Listed here are 15 films that contain antimony with their ionisation energy and band gap. The values were calculated with LAK, using VASP. The calculations start from structures relaxed beforehand with r2SCAN.

```
crystal           crystal structure    film  ionisation energy (eV)  band gap (eV)
TiCoSb(110)            half-Heusler  12.5 Å                   4.407          0.389
AlSb(11-20)                wurtzite   8.7 Å                   5.249          1.663
GaSb(10-10)                wurtzite   7.5 Å                   4.676          0.804
CdSb(010)                      Pbca  12.4 Å                   4.577          0.817
Al2Ga3InSb6(010)                 Cm  13.1 Å                   4.781          0.938
PbSbS2Br(100)                  C2/m  20.5 Å                   5.238          1.084
KSbS2(001)                     C2/c   8.8 Å                   4.778          1.699
Al2GaSb3(010)                  Imm2  13.1 Å                   4.881          0.947
Al4GaSb5(010)                  Imm2  10.9 Å                   4.933          0.966
AlIn2Sb3(11-20)                P3m1   9.1 Å                   4.848          1.123
Al5SbAs2P2(010)                Imm2   4.0 Å                   5.101          1.730
AlInSbP(11-20)                 P3m1   4.2 Å                   5.575          2.041
In3SbAsP(100)                  Imm2  10.9 Å                   4.881          0.932
InSb(110)               zinc blende  11.5 Å                   4.704          0.890
GaIn2Sb3(010)                  Imm2  20.3 Å                   4.585          0.583
```

On the whole, the ionisation energy is higher where the band gap is larger. Compared with Al4GaSb5(010), KSbS2(001) has the larger band gap (1.699 eV against 0.966 eV) and yet the lower ionisation energy (4.778 eV against 4.933 eV).